# Density of states near the Fermi level and maximum atomic spin moment of point defects in crystals that contain cobalt

The table lists density of states near the Fermi level and maximum atomic spin moment for 6 point defects in crystals that contain cobalt, calculated with SOGGA in VASP 6.6.1. Atomic positions and cells were first relaxed with r2SCAN.

```json
[
  {"crystal": "Mn2GaCo", "crystal structure": "F-43m", "defect": "Ge-doped, cell of 32 atoms", "DOS within 0.4 eV of the Fermi level (states/eV per atom)": 1.08, "max. spin moment of an atom (μB)": 3.1},
  {"crystal": "MnCo2Ge", "crystal structure": "Heusler", "defect": "Fe-doped, cell of 32 atoms", "DOS within 0.4 eV of the Fermi level (states/eV per atom)": 0.41, "max. spin moment of an atom (μB)": 3.1},
  {"crystal": "Fe3Co5Pd2", "crystal structure": "P3m1", "defect": "16.7% Al", "DOS within 0.4 eV of the Fermi level (states/eV per atom)": 1.18, "max. spin moment of an atom (μB)": 2.7},
  {"crystal": "Al5Co4Pt", "crystal structure": "P4/mmm", "defect": "Co-on-Al antisite (site 3 of 3), cell of 40 atoms", "DOS within 0.4 eV of the Fermi level (states/eV per atom)": 0.55, "max. spin moment of an atom (μB)": 1.7},
  {"crystal": "Co", "crystal structure": "hcp", "defect": "As-doped, cell of 36 atoms", "DOS within 0.4 eV of the Fermi level (states/eV per atom)": 1.00, "max. spin moment of an atom (μB)": 1.7},
  {"crystal": "In2CoAu2", "crystal structure": "P3m1", "defect": "Li-doped, cell of 30 atoms", "DOS within 0.4 eV of the Fermi level (states/eV per atom)": 0.82, "max. spin moment of an atom (μB)": 1.2}
]
```

Density of states near the Fermi level ranges from 0.41 states/eV per atom for Fe-doped MnCo2Ge to 1.18 states/eV per atom for Fe3Co5Pd2 with 16.7% Al. No clear trend links the maximum atomic spin moment to the density of states near the Fermi level in these crystals.